# Calculated ionisation energy, electron affinity and band gap for films with (010) faces

The table below gives the ionisation energy, electron affinity and band gap of 10 films with (010) faces, calculated with HSEsol in VASP. The geometries used here are not relaxed with the same method as the properties. They come from an earlier relaxation with PBEsol.

```
crystal               crystal structure                    film  ionisation energy (eV)  electron affinity (eV)  band gap (eV)
AgAuSe2(010)                          –  8 Å, Ag at the surface                    4.97                   4.349            0.6
Sc5Al5In10P4N16(010)                  –   8 Å, P at the surface                    6.23                   4.127            2.1
Ga3AlN4(010)                         Cm                   6.3 Å                    6.74                   3.427            3.3
Ge3TeSeS(010)                        Cm                   9.9 Å                    5.04                   4.133            0.9
Ge2BiSbTe5(010)                      Cm                  12.1 Å                    4.99                   4.009            1.0
Si2N2O(010)                      Cmc2_1                  11.0 Å                    7.58                   3.012            4.6
Ge2SnSe3(010)                        Cm                   6.0 Å                    4.92                   3.894            1.0
Pb3SeS2(010)                       Immm                   6.0 Å                    4.81                   2.847            2.0
Ge4SnTe5(010)                        Cm                   8.4 Å                    4.85                   3.978            0.9
V2CdO6(010)                        C2/m                   7.1 Å                    8.05                   4.450            3.6
```

Crystals with a larger band gap tend, on the whole, to have a higher ionisation energy as well. One departure from the trend involves Pb3SeS2(010) and Ge3TeSeS(010). The band gap is 2.0 eV for Pb3SeS2(010) and 0.9 eV for Ge3TeSeS(010), whereas the ionisation energy is 4.81 eV and 5.04 eV respectively, so the ionisation energy of Pb3SeS2(010) is lower despite its larger band gap.